# Computed bulk modulus, formation energy and shear modulus for a set of crystals that contain aluminium

Every value in the table below is a calculated one: UPET was used with PET-OMAD-S to obtain the bulk modulus, formation energy and shear modulus of 16 crystals that contain aluminium.

| crystal | bulk modulus (GPa) | formation energy (eV/atom) | shear modulus (GPa) |
|---|---|---|---|
| Al3Ir (Cu3Au type) | 195.1 | -0.46 | 44.63 |
| Ti4AlInN2 (P-6m2) | 141.8 | -1.27 | 92.82 |
| Al8Sb3As2P3 (Pm) | 64.6 | -0.32 | 33.74 |
| YSc2AlN4 (Pm) | 145.4 | -1.66 | 51.02 |
| AlInSe3 (P6_3/mmc) | 66.4 | -0.55 | 20.90 |
| Al2Ga3BP6 (Cm) | 88.9 | -0.39 | 51.84 |
| Al2GaInB2Sb6 (C2) | 60.0 | 0.20 | 28.64 |
| AlGaIn4As2P4 (Cm) | 64.5 | -0.27 | 31.32 |
| Sc2AlGaB2N6 (Cm) | 166.0 | -1.08 | 74.73 |
| Al4Ga2As3N3 (P3m1) | 97.2 | -0.40 | 28.91 |
| Ti3AlC (Pm-3m) | 148.6 | -0.64 | 91.84 |
| AlGa4P5 (I-4m2) | 79.1 | -0.43 | 44.12 |
| Mg2Al5 (C2/m) | 60.9 | 0.03 | 26.98 |
| Al4GaIn5As6P4 (Pm) | 64.1 | -0.30 | 30.60 |
| Al4In4Sb7As (Fmm2) | 47.3 | -0.11 | 23.45 |
| Al4Cu (I4/mmm) | 83.7 | -0.07 | 35.14 |

At one end of the range is Al2GaInB2Sb6, whose formation energy is highest in the table at 0.20 eV/atom, and at the other end is YSc2AlN4, whose formation energy is lowest, at -1.66 eV/atom. Crystals with a higher formation energy tend to have a lower bulk modulus, although the trend is not strict.

One exception is worth pointing out: Al3Ir has a higher formation energy than Ti4AlInN2 (-0.46 eV/atom against -1.27 eV/atom), but its bulk modulus is higher, 195.1 GPa compared with 141.8 GPa. Comparing Al2Ga3BP6 with AlInSe3 gives another counterexample. The formation energy of Al2Ga3BP6, at -0.39 eV/atom, is higher than the -0.55 eV/atom of AlInSe3, whereas its bulk modulus, at 88.9 GPa, is higher than the 66.4 GPa found for AlInSe3. Averaged over the 4 crystals that contain nitrogen, the formation energy is -1.10 eV/atom. For the remaining crystals the average is -0.28 eV/atom.